# Volume per atom, maximum atomic spin moment and formation energy of crystals of space group Pnma

The table below lists 11 crystals of space group Pnma with their volume per atom, maximum atomic spin moment and formation energy. All values were calculated with PBE+U in VASP.

| crystal | volume per atom (Å³) | max. spin moment of an atom (μB) | formation energy (eV/atom) |
|---|---|---|---|
| RbNiSnO4 | 16.5 | 2.04 | −1.465 |
| NiSeO3 | 11.4 | 1.79 | −1.267 |
| TaVO5 | 17.1 | 0.00 | −2.897 |
| BaFeSiO4 | 15.1 | 3.74 | −2.846 |
| GdRhB2 | 12.9 | 6.89 | −0.647 |
| NaCr2O4 | 10.3 | 2.88 | −2.186 |
| CrInO3 | 11.0 | 2.91 | −2.127 |
| KFeSnO4 | 20.5 | 4.21 | −1.818 |
| Rb2Fe2O3 | 22.1 | 3.64 | −1.539 |
| BaEuSi4 | 26.8 | 6.73 | −0.369 |
| K2VO3F | 19.1 | 0.00 | −2.558 |

Knowing the maximum atomic spin moment of a crystal here does not tell you much about its volume per atom. BaEuSi4 has the largest volume per atom of all entries (26.8 Å³), while NaCr2O4 has the smallest (10.3 Å³).